### Results for point defects in crystals that contain ruthenium: maximum shift of a host atom and density of states near the Fermi level

This table covers 8 point defects in crystals that contain ruthenium. The maximum shift of a host atom and density of states near the Fermi level shown for each were computed with PBEsol, and the runs were done in VASP 6.6.1.

```
crystal      crystal structure                                                      defect  max. shift of a host atom (Å)  DOS within 0.4 eV of the Fermi level (states/eV per atom)
Ir5Ru3                    Amm2                  Ru vacancy (site 2 of 3), cell of 31 atoms                          0.032                                                      0.988
CuAgRu                    I4mm                                Ru vacancy, cell of 26 atoms                          0.146                                                      0.803
NbRuO4                    Cmmm                                Ru vacancy, cell of 23 atoms                          0.292                                                      0.573
Y2CoRu3                   R-3m                         Ru-on-Co antisite, cell of 24 atoms                          0.044                                                      1.154
Al2RhRu                 P4/mmm                                Ru vacancy, cell of 31 atoms                          0.019                                                      0.383
Al4Ir2Ru2Mo               P3m1  Al vacancy (next to 1 Ir, 3 Mo and 6 Ru), cell of 35 atoms                          1.114                                                      0.624
TiNbRuMo                 F-43m                         Ti-on-Mo antisite, cell of 32 atoms                          0.025                                                      0.729
FeRu2Sn                Heusler                                Ru vacancy, cell of 31 atoms                          0.161                                                      0.767
```

Knowing the density of states near the Fermi level of a crystal here tells you little about its maximum shift of a host atom. The density of states near the Fermi level is highest for the Ru-on-Co antisite in Y2CoRu3, with 1.154 states/eV per atom, and lowest for the Ru vacancy in Al2RhRu, with 0.383 states/eV per atom.